Calculated Fermi velocity and density of states near the Fermi level of crystals of space group P-6m2 that contain nitrogen

Table 1 lists the Fermi velocity and density of states near the Fermi level of 8 crystals of space group P-6m2 that contain nitrogen. I calculated all values with WC in FLEUR. I took the crystal structures from earlier relaxations performed with PBE.

\begin{tabular}{lrr}
\hline
crystal & mean Fermi velocity (×10⁵ m/s) & DOS within 0.2 eV of the Fermi level (states/eV per atom) \\
\hline
ZrHfN2 & 5.69 & 0.284 \\
HfMoN2 & 2.84 & 0.631 \\
ZrWN2 & 2.81 & 0.153 \\
Ti2NCl & 2.64 & 0.504 \\
TiMoN2 & 2.57 & 0.599 \\
Ti2BrN & 2.53 & 0.637 \\
TiNbN2 & 2.43 & 0.634 \\
Ti2IN & 2.21 & 0.813 \\
\hline
\end{tabular}

On the whole, the density of states near the Fermi level falls as the Fermi velocity rises: where the Fermi velocity is higher, the density of states near the Fermi level is mostly lower. The trend breaks down for HfMoN2 relative to Ti2NCl. Its Fermi velocity is higher, at 2.84 ×10⁵ m/s against 2.64 ×10⁵ m/s, but its density of states near the Fermi level is higher, at 0.631 states/eV per atom against 0.504 states/eV per atom.

The mean Fermi velocity is 2.48 ×10⁵ m/s among the 5 crystals that contain titanium and 3.78 ×10⁵ m/s among those that do not. At 5.69 ×10⁵ m/s, the Fermi velocity of ZrHfN2 is the highest in the table. The lowest Fermi velocity, 2.21 ×10⁵ m/s, belongs to Ti2IN. A similar Fermi velocity does not imply a similar density of states near the Fermi level here. The Fermi velocity of HfMoN2 is 2.84 ×10⁵ m/s and that of ZrWN2 is 2.81 ×10⁵ m/s, but their densities of states near the Fermi level are 0.631 states/eV per atom and 0.153 states/eV per atom.